Below are 11 single layers with their ionisation energy, electron affinity and band gap, each calculated with PBEsol using CP2K.

\begin{tabular}{lrrr}
\hline
crystal & ionisation energy (eV) & electron affinity (eV) & band gap (eV) \\
\hline
MgO & 5.020 & 1.810 & 3.21 \\
PbO & 4.703 & 1.847 & 2.86 \\
HfO2 & 8.314 & 3.207 & 5.11 \\
AlP & 5.528 & 3.299 & 2.23 \\
SiP & 5.856 & 4.053 & 1.80 \\
BAs & 5.009 & 4.289 & 0.72 \\
AlSb & 5.153 & 4.643 & 0.51 \\
Na2ReBr6 & 6.142 & 5.033 & 1.11 \\
ZnSnBr6 & 7.016 & 5.160 & 1.86 \\
ZnGeCl6 & 7.628 & 5.200 & 2.43 \\
ZrHfSe4 & 5.579 & 5.268 & 0.31 \\
\hline
\end{tabular}

In most pairs of crystals, the one with the larger band gap has the smaller electron affinity. ZnGeCl6 runs against this trend. Its band gap is larger than that of BAs (2.43 eV against 0.72 eV), yet its electron affinity is larger (5.200 eV against 4.289 eV). Among the crystals that contain oxygen, 3 in number, the band gap averages 3.73 eV. Among the rest it averages 1.37 eV. The band gap ranges from 0.31 eV for ZrHfSe4 to 5.11 eV for HfO2.